# Results: maximum shift of a host atom and maximum gap near the Fermi level of lithium interstitials

This page collects the maximum shift of a host atom and maximum gap near the Fermi level of 10 lithium interstitials, as calculated with PBE in VASP.

```json
[
  {"crystal": "ZnSe", "crystal structure": "zinc blende", "defect": "Li interstitial, cell of 33 atoms", "max. shift of a host atom (Å)": 0.07, "max. gap near the Fermi level (eV)": 1.1},
  {"crystal": "Al2GaInP4", "crystal structure": "P-42m", "defect": "Li interstitial, cell of 33 atoms", "max. shift of a host atom (Å)": 0.09, "max. gap near the Fermi level (eV)": 1.5},
  {"crystal": "AlN", "crystal structure": "wurtzite", "defect": "Li interstitial, cell of 37 atoms", "max. shift of a host atom (Å)": 0.13, "max. gap near the Fermi level (eV)": 4.0},
  {"crystal": "ZnS", "crystal structure": "wurtzite", "defect": "Li interstitial, cell of 37 atoms", "max. shift of a host atom (Å)": 0.14, "max. gap near the Fermi level (eV)": 2.1},
  {"crystal": "SiO2", "crystal structure": "C2/c", "defect": "Li interstitial, cell of 25 atoms", "max. shift of a host atom (Å)": 0.15, "max. gap near the Fermi level (eV)": 5.1},
  {"crystal": "Al5SbAs3P", "crystal structure": "R3m", "defect": "Li interstitial, cell of 31 atoms", "max. shift of a host atom (Å)": 0.17, "max. gap near the Fermi level (eV)": 0.6},
  {"crystal": "Zr3TiO8", "crystal structure": "I-42m", "defect": "Li interstitial, cell of 25 atoms", "max. shift of a host atom (Å)": 0.20, "max. gap near the Fermi level (eV)": 3.2},
  {"crystal": "MgO", "crystal structure": "I4/mmm", "defect": "Li interstitial, −1.2% biaxial strain in the (001) plane, cell of 33 atoms", "max. shift of a host atom (Å)": 0.26, "max. gap near the Fermi level (eV)": 4.6},
  {"crystal": "Ti5SiN8", "crystal structure": "I-4", "defect": "Li interstitial, cell of 29 atoms", "max. shift of a host atom (Å)": 0.28, "max. gap near the Fermi level (eV)": 1.0},
  {"crystal": "ScInSi2O7", "crystal structure": "C2", "defect": "Li interstitial, cell of 34 atoms", "max. shift of a host atom (Å)": 0.58, "max. gap near the Fermi level (eV)": 2.7}
]
```

Set against each other, the maximum shift of a host atom and the maximum gap near the Fermi level of these crystals show no clear connection. Of the crystals in the table, 3 contain silicon. Their mean maximum shift of a host atom is 0.34 Å, while that of the others is 0.15 Å.